# On the lattice parameter b and lattice parameter a of crystals of space group Fmmm that contain boron

Each of the 7 crystals of space group Fmmm that contain boron in the table has been treated with PBE in GPAW 26.7.0, and the lattice parameter b and lattice parameter a given there are the results of these calculations.

\begin{tabular}{lrr}
\hline
crystal & b (Å) & a (Å) \\
\hline
CoNiB & 7.0200 & 4.2150 \\
FeCoB & 7.0534 & 4.1983 \\
FeNiB & 7.0550 & 4.2126 \\
MnCoB & 7.0602 & 4.1845 \\
CoRuB & 7.2662 & 4.5371 \\
CoPdB & 7.3139 & 4.6361 \\
La3Ru8B6 & 9.8350 & 5.5697 \\
\hline
\end{tabular}

Broadly speaking, lattice parameter a and lattice parameter b move together: the crystals whose lattice parameter a is larger mostly show a larger lattice parameter b. A comparison of CoNiB with MnCoB runs the other way. With 4.2150 Å against 4.1845 Å, the lattice parameter a of CoNiB is larger, while its lattice parameter b, 7.0200 Å against 7.0602 Å, is smaller. Within this set, La3Ru8B6 shows the largest lattice parameter a and MnCoB the smallest.